**Crystals of space group P3m1 that contain carbon compared by formation energy, lattice parameter a and density of states near the Fermi level**

We start from 10 crystals of space group P3m1 that contain carbon. For each of them the table gives the formation energy, lattice parameter a and density of states near the Fermi level, calculated at the optB88-vdW level with VASP.

| crystal | formation energy (eV/atom) | a (Å) | DOS within 0.2 eV of the Fermi level (states/eV per atom) |
|---|---|---|---|
| TiWC | -0.5118 | 3.01 | 0.4 |
| Nb2CN | -0.4135 | 3.31 | 0.7 |
| NbSi2C3 | -0.0039 | 3.17 | 0.5 |
| MoSi2C3 | 0.0610 | 3.11 | 0.3 |
| WSi2C3 | 0.0843 | 3.11 | 0.3 |
| Si4GeC | 0.3556 | 3.66 | 0.1 |
| GePb4C | 0.5355 | 3.63 | 0.4 |
| Ge2Sn5C3 | 0.6160 | 3.61 | 0.2 |
| SnC5 | 1.1231 | 2.69 | 0.2 |
| PbC5 | 1.3143 | 2.72 | 0.2 |

Sorting the crystals by formation energy does not bring any order into the lattice parameter a. The lattice parameter a ranges from 2.69 Å for SnC5 to 3.66 Å for Si4GeC.